# Maximum atomic spin moments across crystals that contain manganese

Here are 14 crystals that contain manganese. We calculated their maximum atomic spin moments with HSEsol, using the unnamed code. The structures weren't relaxed with the same method. That was done beforehand with PBE. The mean atomic mass isn't a calculated result. It follows straight from the formula.

```
crystal       structure  max. spin moment of an atom (μB)  mean atomic mass (u)
MnCuRh2F12          P-1                               2.9                  34.5
Ca4Mn2Al2O11     P4/mmm                               2.5                  26.3
Mn2NiO3           P-3m1                               4.2                  36.1
VMnO3               R-3                               4.0                  30.8
La4MnS6O         P6_3mc                               4.3                  68.2
Mn2NCl             R-3m                               3.8                  39.8
MnB2             P6/mmm                               3.0                  25.5
Sc2Mn2N3Cl3       P-6m2                               3.9                  34.8
Ti2MnB6            R-3m                               3.4                  23.9
MgMnRh4O8         F-43m                               4.0                  44.2
LaMnO3             R-3c                               3.5                  48.4
MnRh2O4          spinel                               4.1                  46.4
Mn2PBr               Cm                               4.2                  55.2
Li4MnCo3O8         R-3m                               2.0                  24.2
```

Put the maximum atomic spin moment next to the mean atomic mass. Mostly, when one goes up, so does the other. But look at Mn2NiO3 and LaMnO3. Mn2NiO3 has the larger maximum atomic spin moment, 4.2 μB against 3.5 μB. Yet its mean atomic mass is lower: 36.1 u against 48.4 u. Which crystal has the largest maximum atomic spin moment? That's La4MnS6O, at 4.3 μB. The smallest belongs to Li4MnCo3O8, at 2.0 μB.